For 8 crystals of space group Pmn2_1 I calculated the densities of states near the Fermi level with r2SCAN, using VASP, and collected the results below. These runs start from structures that PBE had already relaxed. The mean atomic mass column isn't a calculated result. It follows directly from the formula.

```
crystal   DOS within 0.2 eV of the Fermi level (states/eV per atom)  mean atomic mass (u)
WBiAs                                                         0.493                   156
HfPtGe2                                                       0.354                   130
NiCuAuSn                                                      0.425                   109
ZrPtSi2                                                       0.251                    86
NiPdSiGe                                                      0.263                    66
CrFeBSb                                                       0.400                    60
CrFeBAs                                                       0.534                    48
CrFeBP                                                        0.470                    37
```

Sorting by mean atomic mass tells little about density of states near the Fermi level. The two look unrelated in this set. CrFeBP 0.470 states/eV per atom, CrFeBAs 0.534 states/eV per atom, CrFeBSb 0.400 states/eV per atom: a step down the group each time, but no steady rise or fall in the density of states near the Fermi level. The density of states near the Fermi level runs from 0.251 states/eV per atom for ZrPtSi2 up to 0.534 states/eV per atom for CrFeBAs. Averaged over the 3 crystals that contain iron, the density of states near the Fermi level is 0.468 states/eV per atom. For the rest it is 0.357 states/eV per atom.